Crystals that contain nitrogen: density and volume per atom

I calculated the density and volume per atom of 15 crystals that contain nitrogen with RPBE, using VASP, and the table lists the results. Mean atomic masses are taken from the formula of each crystal. They are not calculated results.

| crystal | structure | density (g/cm³) | volume per atom (Å³) | mean atomic mass (u) |
|---|---|---|---|---|
| HfN | rock salt | 13.5 | 11.86 | 96.25 |
| Ta2N | P1 | 15.1 | 13.76 | 125.30 |
| Cu3N | ReO3 type | 5.8 | 14.58 | 51.16 |
| TaN | NiAs type | 14.6 | 11.07 | 97.48 |
| ZnSn2N2 | P-4m2 | 5.9 | 18.62 | 66.16 |
| Ta2N | C2/m | 15.1 | 13.76 | 125.30 |
| Ta2N | CdI2 type | 15.1 | 13.76 | 125.30 |
| Nb2N | P-3m1 | 7.9 | 13.96 | 66.61 |
| MgSn2N2 | P-4m2 | 4.2 | 22.64 | 57.95 |
| TaN | rock salt | 14.8 | 10.95 | 97.48 |
| HfN | zinc blende | 10.6 | 15.04 | 96.25 |
| GaN | rock salt | 7.0 | 9.97 | 41.87 |
| TaN | WC type | 14.6 | 11.09 | 97.48 |
| BN | zinc blende | 3.4 | 6.05 | 12.41 |
| BN | wurtzite | 3.4 | 6.06 | 12.41 |

I find the largest volume per atom for MgSn2N2 and the smallest for BN (zinc blende), at 22.64 Å³ and 6.05 Å³ respectively. In this table the volume per atom and the mean atomic mass show no clear relation. With volumes per atom of 13.76 Å³ and 13.96 Å³, Ta2N (C2/m) and Nb2N are almost alike in this respect. Their mean atomic masses, 125.30 u and 66.61 u, are not.